Using MACE 0.3.16 and MACE-MPA-0, I worked out the defect formation energy and maximum shift of a host atom of 12 lithium interstitials in crystals that contain germanium. The results are gathered in the table.

```
crystal    crystal structure                             defect  defect formation energy (eV)  max. shift of a host atom (Å)
SiGe5                 P6_3mc  Li interstitial, cell of 49 atoms                          0.05                           0.05
Si2Ge                     Cm  Li interstitial, cell of 37 atoms                          0.11                           0.09
GeC7                   P-43m  Li interstitial, cell of 65 atoms                          2.79                           0.09
SiGe                      Cm  Li interstitial, cell of 33 atoms                          0.00                           0.09
Ge                   diamond  Li interstitial, cell of 33 atoms                         -0.03                           0.09
Si14GeC                P-4m2  Li interstitial, cell of 33 atoms                         -0.14                           0.10
Ge3N4                 P6_3/m  Li interstitial, cell of 29 atoms                         -0.92                           0.13
Si3Ge3N8                 P-6  Li interstitial, cell of 29 atoms                         -0.92                           0.15
Ge3Sn3N8                 P-6  Li interstitial, cell of 29 atoms                         -1.05                           0.18
GeSn4Te5                R-3m  Li interstitial, cell of 31 atoms                         -0.68                           0.25
Mg2GeO4                P-3m1  Li interstitial, cell of 29 atoms                         -1.11                           0.28
Zr2HfGeO8                 Pm  Li interstitial, cell of 25 atoms                         -2.19                           0.30
```

The maximum shifts of a host atom range from 0.05 Å for the Li interstitial in SiGe5 up to 0.30 Å for the Li interstitial in Zr2HfGeO8. As a rule of thumb, the defect formation energy and the maximum shift of a host atom pull in opposite directions here: where the defect formation energy is higher, the maximum shift of a host atom tends to be smaller. The tendency does not hold for the Li interstitial in GeC7 compared with the Li interstitial in SiGe5. Although the defect formation energy of the Li interstitial in GeC7 is higher (2.79 eV against 0.05 eV), its maximum shift of a host atom, 0.09 Å, is larger than the 0.05 Å of the Li interstitial in SiGe5.

Each defect is neutral, and its energy is given for atoms exchanged with the pure elements.